Computed minimum direct gap, ionisation energy and electron affinity for a set of films with (010) faces

For 9 films with (010) faces, the minimum direct gap, ionisation energy and electron affinity were calculated with PBEsol using VASP 6.6.1. The results are given in the table below.

```
crystal,crystal structure,film,minimum direct gap (eV),ionisation energy (eV),electron affinity (eV)
LiYO2(010),P2_1/c,9.1 Å,3.0,4.6,1.6
GeSnO4(010),–,"7 Å, O at the surface",1.1,7.5,6.4
Al3GaSb3P(010),Cm,10.6 Å,0.8,4.9,4.4
Y2O3(010),Pccn,18.2 Å,2.0,3.9,1.9
MgCd2C3N6(010),C2/m,15.5 Å,2.4,5.0,2.6
AlAuS3(010),Cc,16.9 Å,0.4,6.0,5.6
ScAl2InO6(010),P2_1/c,5.1 Å,2.1,6.3,4.2
Ag3SnP7(010),P2_1/m,16.5 Å,0.3,5.1,4.9
NbAlO4(010),P2_12_12,7.4 Å,2.3,6.5,4.1
```

The largest minimum direct gap in the set belonged to LiYO2(010), at 3.0 eV, while Ag3SnP7(010) had the smallest minimum direct gap, at 0.3 eV. Crystals with a larger minimum direct gap generally had a smaller electron affinity, although the trend was not strict. An exception was GeSnO4(010), whose minimum direct gap of 1.1 eV exceeded the 0.3 eV of Ag3SnP7(010), while its electron affinity of 6.4 eV was larger than the 4.9 eV of Ag3SnP7(010). NbAlO4(010) and Y2O3(010) also ran counter to the tendency, in that NbAlO4(010) had a larger minimum direct gap than Y2O3(010) (2.3 eV and 2.0 eV, respectively) but an electron affinity that was larger (4.1 eV compared with 1.9 eV). The mean minimum direct gap was 2.1 eV among the 5 crystals that contain oxygen and 1.0 eV among those that did not.